Crystals of space group I4/mcm: effective hole mass, minimum direct gap and mean nearest-neighbour distance

This table gives calculated values of the effective hole mass, minimum direct gap and mean nearest-neighbour distance for 8 crystals of space group I4/mcm, obtained with r2SCAN in VASP.

| crystal | hole mass (mₑ) | minimum direct gap (eV) | mean nearest-neighbour distance (Å) |
|---|---|---|---|
| KGe2Br5 | 2.098 | 2.45 | 2.68 |
| AlBiO3 | 1.561 | 2.18 | 2.01 |
| KPb2Br5 | 1.403 | 3.49 | 3.03 |
| GaInO3 | 0.967 | 0.99 | 1.99 |
| ScBiO3 | 0.851 | 1.62 | 2.14 |
| SrPbO3 | 0.596 | 0.38 | 2.25 |
| AlGaSe2 | 0.402 | 0.40 | 2.57 |
| AlGaTe2 | 0.385 | 0.58 | 2.82 |

Sorted by minimum direct gap, the crystals show no systematic order in mean nearest-neighbour distance. KPb2Br5 has the largest mean nearest-neighbour distance in the table (3.03 Å). The smallest mean nearest-neighbour distance is found for GaInO3 (1.99 Å).